VASP 6.6.1 was used with PBEsol to calculate the mean nearest-neighbour distance and band gap of the 6 crystals of space group P4/mbm that contain tellurium tabulated below. Please note that the mean atomic mass is fixed by the formula alone and is not one of the calculated quantities.

```
crystal	mean nearest-neighbour distance (Å)	band gap (eV)	mean atomic mass (u)
CrTeO6	1.840	0.000	34.45
MoTeO6	1.900	0.277	39.94
WTeO6	1.906	0.683	50.93
NaAsTe2	2.917	0.000	88.28
RbAsTe2	2.982	0.000	103.90
GaTlTeSe	2.679	0.406	120.17
```

On the whole, mean nearest-neighbour distance and mean atomic mass rise together: where the mean nearest-neighbour distance is larger, the mean atomic mass tends to be higher as well. The trend does not hold for NaAsTe2 and GaTlTeSe. Although NaAsTe2 has the larger mean nearest-neighbour distance of the two (2.917 Å versus 2.679 Å), its mean atomic mass of 88.28 u is lower than that of GaTlTeSe (120.17 u). Moving down the group in the series CrTeO6 1.840 Å, MoTeO6 1.900 Å, WTeO6 1.906 Å, the mean nearest-neighbour distance goes up with each step.